Calculated maximum shift of a host atom, outward shift of the neighbours, defect formation energy and gap between filled and empty levels of point defects in crystals that contain indium

Set out below are the maximum shift of a host atom, outward shift of the neighbours, defect formation energy and gap between filled and empty levels of 9 point defects in crystals that contain indium. Every value was calculated with CP2K, using LDA.

```
crystal,crystal structure,defect,max. shift of a host atom (Å),mean outward shift of neighbours (Å),defect formation energy (eV),gap between filled and empty levels (eV)
InSe,P6_3/mmc,"In vacancy, cell of 31 atoms",1.33,-0.745,1.49,0.0
GaInS2,P-6m2,"S vacancy (next to 3 In), cell of 31 atoms",0.23,-0.226,2.11,0.5
Al5InSb6,Pm,"Sb vacancy (site 5 of 6), cell of 23 atoms",0.73,-0.212,3.51,0.0
Ga5InAs4P2,Pm,"As vacancy (site 1 of 4), cell of 23 atoms",0.74,-0.183,2.64,0.0
AlInAs2,P-4m2,"As vacancy, +2% biaxial strain in the (001) plane, cell of 31 atoms",0.54,-0.127,3.28,0.0
Sc3AlInN5,R3m,"Al-on-Sc antisite (site 3 of 3), cell of 30 atoms",0.11,-0.077,2.21,1.1
AgInTe2,P-4m2,"Te vacancy, cell of 31 atoms",0.68,0.002,2.18,0.1
MgIn2S4,spinel,"In-on-Mg antisite, cell of 28 atoms",0.05,0.018,2.11,0.0
AlIn2SbP2,Imm2,"In-on-Al antisite, cell of 30 atoms",0.15,0.143,0.47,0.3
```

In most cases, the crystal with the larger outward shift of the neighbours of a given pair is the one with the smaller maximum shift of a host atom. The tendency does not hold for the As vacancy in Ga5InAs4P2 and the S vacancy in GaInS2. Although the outward shift of the neighbours of the As vacancy in Ga5InAs4P2 is larger (−0.183 Å as against −0.226 Å), its maximum shift of a host atom of 0.74 Å is larger than the 0.23 Å of the S vacancy in GaInS2. At 0.143 Å, the outward shift of the neighbours of the In-on-Al antisite in AlIn2SbP2 is the largest in the table, whereas that of the In vacancy in InSe, at −0.745 Å, is the smallest.

The defect energies apply to neutral defects, atoms being exchanged with the pure elements.